PBEsol calculations in VASP 6.6.1 give the maximum shift of a host atom, defect formation energy, outward shift of the neighbours and density of states near the Fermi level of the 8 point defects in crystals that contain oxygen listed here.

| crystal | crystal structure | defect | max. shift of a host atom (Å) | defect formation energy (eV) | mean outward shift of neighbours (Å) | DOS within 0.4 eV of the Fermi level (states/eV per atom) |
|---|---|---|---|---|---|---|
| Li3Ti8O16 | P-4m2 | O vacancy (site 2 of 4), cell of 26 atoms | 0.05 | 5.80 | 0.04 | 0.4 |
| BaSrNb2O6 | P4/mmm | O vacancy (site 2 of 2), cell of 29 atoms | 0.07 | 6.49 | -0.02 | 0.3 |
| IrWO4 | Cmmm | Ir-on-W antisite, cell of 24 atoms | 0.09 | 3.41 | 0.04 | 0.3 |
| PtMoO4 | Cmmm | Mo-on-Pt antisite, cell of 24 atoms | 0.09 | -3.49 | -0.05 | 0.5 |
| InAuO2 | R-3m | In-on-Au antisite, cell of 28 atoms | 0.15 | -1.28 | 0.04 | 0.1 |
| IrRuO4 | P-42_1m | Ir vacancy, cell of 23 atoms | 0.23 | 2.68 | 0.15 | 0.6 |
| SrLaCuO4 | I4mm | La vacancy, cell of 34 atoms | 0.30 | 10.23 | 0.21 | 0.3 |
| RuPbO4 | P-42_1m | Ru vacancy, cell of 23 atoms | 0.81 | 5.00 | 0.25 | 0.4 |

Maximum shift of a host atom and outward shift of the neighbours tend to rise together, with a larger maximum shift of a host atom mostly paired with a larger outward shift of the neighbours. One exception is the Mo-on-Pt antisite in PtMoO4. Its maximum shift of a host atom is larger than that of the O vacancy in Li3Ti8O16, 0.09 Å against 0.05 Å, but its outward shift of the neighbours is smaller, -0.05 Å against 0.04 Å. The Ru vacancy in RuPbO4 has the largest outward shift of the neighbours, 0.25 Å, and the Mo-on-Pt antisite in PtMoO4 the smallest, -0.05 Å. Defect energies are for neutral defects, with atoms exchanged with the pure elements.